For 20 point defects in crystals that contain tellurium, the maximum shift of a host atom and gap between filled and empty levels were calculated with r2SCAN+rVV10, using VASP 6.6.1, and are collected in the table that follows.

| crystal | crystal structure | defect | max. shift of a host atom (Å) | gap between filled and empty levels (eV) |
|---|---|---|---|---|
| ZrPtTeS3 | P3m1 | Zr vacancy, cell of 23 atoms | 0.637 | 0.000 |
| MgSnTeS | R3m | Te vacancy, cell of 27 atoms | 0.391 | 0.372 |
| GeBiSbTe4 | R3m | Te vacancy (next to 3 Ge and 3 Sb), cell of 27 atoms | 0.244 | 0.169 |
| W2Te2SeS | P3m1 | S-on-Te antisite (site 1 of 2), cell of 24 atoms | 0.063 | 0.447 |
| Mo4Te4Se3S | Pm | Se vacancy (site 1 of 3), cell of 23 atoms | 0.058 | 0.026 |
| Mo4Te5Se3 | Pm | Se vacancy (site 2 of 3), cell of 23 atoms | 0.091 | 0.210 |
| Mo2TeS3 | P3m1 | Mo-on-Te antisite, cell of 24 atoms | 0.062 | 0.000 |
| ScGe2SbTe5 | P3m1 | Sb vacancy, cell of 35 atoms | 0.254 | 0.000 |
| GeBi2Te4 | R3m | Ge-on-Bi antisite (site 2 of 2), cell of 28 atoms | 0.256 | 0.000 |
| W4TeSe7 | P3m1 | W vacancy (site 1 of 4), cell of 35 atoms | 0.200 | 0.000 |
| GeSnTeS | R3m | Te vacancy, cell of 27 atoms | 0.725 | 0.000 |
| W3MoTe4Se4 | Pm | Mo-on-W antisite (next to 2 Se, 4 Te and 2 W), cell of 24 atoms | 0.017 | 0.000 |
| WMoTeSe3 | P3m1 | W-on-Te antisite, cell of 24 atoms | 0.218 | 0.000 |
| GeBi3SbTe7 | P3m1 | Te interstitial, cell of 37 atoms | 1.083 | 0.514 |
| WTeS | P-6m2 | W-on-Te antisite (site 2 of 2), cell of 36 atoms | 0.172 | 0.000 |
| WMo3Te6Se2 | P3m1 | Mo vacancy (site 1 of 3), cell of 35 atoms | 0.253 | 0.000 |
| Ge2TeSe | R3m | Ge-on-Se antisite, cell of 28 atoms | 0.122 | 0.000 |
| WMo3Te5S3 | Cm | Mo vacancy (site 1 of 3), cell of 23 atoms | 0.444 | 0.101 |
| MoTeSe | Cm | Mo vacancy (next to 1 Se and 5 Te), cell of 23 atoms | 0.389 | 0.000 |
| GeSb2Te4 | R3m | Te vacancy (next to 3 Ge), cell of 27 atoms | 0.317 | 0.000 |

No consistent connection between the maximum shift of a host atom and the gap between filled and empty levels can be discerned in these data. For the Te vacancy in MgSnTeS and the Mo vacancy in MoTeSe, the maximum shifts of a host atom are nearly equal (0.391 Å, 0.389 Å), whereas the gaps between filled and empty levels, 0.372 eV and 0.000 eV, differ markedly.